## Crystals of space group P4mm that contain oxygen and their minimum optical phonon frequency and maximum zone-centre phonon frequency without LO shift

For 7 crystals of space group P4mm that contain oxygen, the minimum optical phonon frequency and maximum zone-centre phonon frequency without LO shift were calculated with PET-OMat-S, using UPET 0.3.1, and the results are collected in the following table.

```
crystal     min. optical phonon at Γ (cm⁻¹)  max. phonon at Γ, no LO shift (cm⁻¹)
KYTaBiO6                            -110.94                                 755.6
NbCoMo2O10                           -60.98                                 930.0
IrBiO3                              -257.26                                 586.8
YbTiWO6                              -88.25                                 807.9
YbZrWO6                              -99.24                                 872.0
InNiO3                              -201.19                                 671.8
FeSbO3                              -126.59                                 649.9
```

As the maximum zone-centre phonon frequency without LO shift increases, the minimum optical phonon frequency mostly increases too. An exception is YbZrWO6. Its maximum zone-centre phonon frequency without LO shift of 872.0 cm⁻¹ exceeds the 807.9 cm⁻¹ of YbTiWO6, but its minimum optical phonon frequency, -99.24 cm⁻¹, is lower than that of YbTiWO6, -88.25 cm⁻¹. NbCoMo2O10 shows the highest minimum optical phonon frequency in the table (-60.98 cm⁻¹), while the lowest belongs to IrBiO3 (-257.26 cm⁻¹). A negative number in this phonon table stands for an imaginary frequency. It indicates that the crystal is not stable in the structure considered.